The table holds calculated formation energy, density and effective hole mass. It covers 13 crystals of space group R-3. The calculations used PBEsol in VASP.

```
crystal    formation energy (eV/atom)  density (g/cm³)  hole mass (mₑ)
CaMnO3                        -2.3638             4.19           3.573
Na2WSnO6                      -2.0241             6.27           3.040
TaNbCu2O6                     -2.0392             7.55           2.678
CuSbC2O6                      -1.1437             4.59           2.496
SiSn3O8                       -1.8750             7.00           2.218
Lu3AlO6                       -3.5036             8.73           1.992
Al2O3                         -3.0754             3.76           1.991
La2TeO6                       -2.5446             6.51           1.843
ScInB2O6                      -2.6253             4.50           1.504
AlGaB2O6                      -2.5288             4.30           1.335
La2ZrZnO6                     -3.1058             6.72           0.949
ZrWH2O6                       -2.0104             6.81           0.749
LaScB2S6                      -1.1498             3.08           0.658
```

CaMnO3 has the largest effective hole mass in the table, 3.573 mₑ. LaScB2S6 has the smallest effective hole mass, 0.658 mₑ. There is no clear link between the effective hole mass and the density in these data. Same effective hole mass, nearly: 1.992 mₑ for Lu3AlO6, 1.991 mₑ for Al2O3. The density, however, is 8.73 g/cm³ and 3.76 g/cm³. Whether each crystal can be made remains open. Some appear only on paper.